## Density of states near the Fermi level and change in volume per atom of point defects in crystals that contain molybdenum

Each row is one of 19 point defects in crystals that contain molybdenum. The columns give the density of states near the Fermi level and change in volume per atom. These were calculated in VASP 6.6.1 with PBEsol.

```
crystal      crystal structure                                           defect  DOS within 0.4 eV of the Fermi level (states/eV per atom)  change in volume (%)
W3MoSi7Ge                   Pm                                         14.3% Al                                                      0.247                   1.4
NbAl10Mo                   R-3                                          2.5% Zn                                                      0.263                  -0.1
TaMoCN                    P3m1                                          12.5% B                                                      0.346                   0.6
TaWMoN3                   P3m1                       Zr-doped, cell of 24 atoms                                                      0.381                   1.3
Nb3Al2Mo3C4              P-3m1                                         16.7% Ti                                                      0.428                  -0.3
TiMoN2                   P-3m1                        B-doped, cell of 36 atoms                                                      0.433                   1.1
MoB2                    P6/mmm                                           25% Nb                                                      0.436                   1.3
ReMoTe2S2                 Imm2                                          12.5% P                                                      0.456                  -0.2
WMoN                    I4_1md                                            25% B                                                      0.481                   1.6
W2Mo3N5                  P-6m2                                           25% Hf                                                      0.482                   1.3
TiMoC                     P3m1                                          11.1% O                                                      0.542                  -0.2
WMo3                    P4/mmm  25% Nb, +1.5% biaxial strain in the (001) plane                                                      0.553                   0.4
TiAl4Mo                   Amm2     25% W, −1% biaxial strain in the (010) plane                                                      0.616                  -0.1
Al5Mo3                    Pmmm                                         16.7% Nb                                                      0.616                   1.2
Pt2WMo                    Pmm2                       Pb-doped, cell of 32 atoms                                                      0.640                   1.5
ZrMo2              cubic Laves                       Sc-doped, cell of 24 atoms                                                      0.666                  -0.2
PtIrMo6                   Pm-3                       Ag-doped, cell of 32 atoms                                                      1.034                   0.2
IrMo3                    Pm-3n                                           25% Pt                                                      1.063                   0.2
NiMoSi            half-Heusler                                           25% Ga                                                      1.088                   1.0
```

In this table, the density of states near the Fermi level does not follow the change in volume per atom in any clear way. The change in volume per atom ranges from -0.3 % for Nb3Al2Mo3C4 with 16.7% Ti to 1.6 % for WMoN with 25% B. The 6 crystals that contain tungsten have a mean change in volume per atom of 1.2 %. The others have a mean of 0.3 %.